**Formation energy and density across crystals that contain titanium**

The table lists the formation energy and density of 13 crystals that contain titanium, calculated with PBE in VASP. Densities from PBE are usually slightly too low, because the calculated volumes are somewhat larger than those measured. Calculations of this kind do not establish whether all of these crystals can be made, and some of them exist only on paper.

| crystal | structure | formation energy (eV/atom) | density (g/cm³) |
|---|---|---|---|
| Ti3Si3S2O2 | C2 | −1.0407 | 3.66 |
| TiCoNiSi6 | P3m1 | −0.3829 | 4.33 |
| ZrTi3O8 | Cmmm | −3.1137 | 4.45 |
| TiAl2Ni | P3m1 | −0.2120 | 4.52 |
| Ba3Ti2SnO9 | P4/mmm | −2.7747 | 6.25 |
| HfTiNi2Si4 | Pm | −0.4216 | 6.58 |
| TiReSnTe6 | Cm | −0.2250 | 6.69 |
| BaTi2PbO6 | Fm-3m | −2.6917 | 6.95 |
| HfTi5N6 | P-6m2 | −1.6210 | 6.97 |
| TiNb3N4 | P-6m2 | −1.2390 | 7.45 |
| TiAl8Co4NiPt2 | Imm2 | −0.6202 | 7.49 |
| TiBiO3 | cubic perovskite | −1.9798 | 8.11 |
| TiMo4 | Fmmm | −0.0532 | 9.04 |

- Within this set, the density shows no consistent dependence on the formation energy.
- Among the crystals listed, TiMo4 has the highest density (9.04 g/cm³) and Ti3Si3S2O2 the lowest (3.66 g/cm³).
- For the 3 crystals that contain silicon, the density averages 4.86 g/cm³. The remaining crystals average 6.79 g/cm³.